The heat capacity at 300 K and Poisson's ratio given here for 11 crystals that contain tellurium were calculated, with PET-OMAD-S as the method and UPET as the code.

| crystal | isobaric heat capacity at 300 K (J/(K·mol of atoms)) | Poisson's ratio |
|---|---|---|
| K4Li4TeS3 (I4mm) | 23.7 | 0.24 |
| MgCd3Te4 (P-4m2) | 24.2 | 0.36 |
| MgCdTe2 (P3m1) | 24.0 | 0.36 |
| Li2AlGaTe4 (I-4) | 23.2 | 0.33 |
| Li8TeS3 (Pm-3m) | 22.3 | 0.20 |
| BaTe (rock salt) | 25.3 | 0.28 |
| KLiTe (P4/nmm) | 24.6 | 0.24 |
| Rb6TeSe2 (Immm) | 25.4 | 0.31 |
| Sr4Te3Se (Pm-3m) | 25.3 | 0.26 |
| Ga2CdTe4 (I-4) | 24.3 | 0.25 |
| Zn4TeSe3 (P-43m) | 23.9 | 0.30 |

We see no clear connection between the Poisson's ratio and the heat capacity at 300 K among these crystals.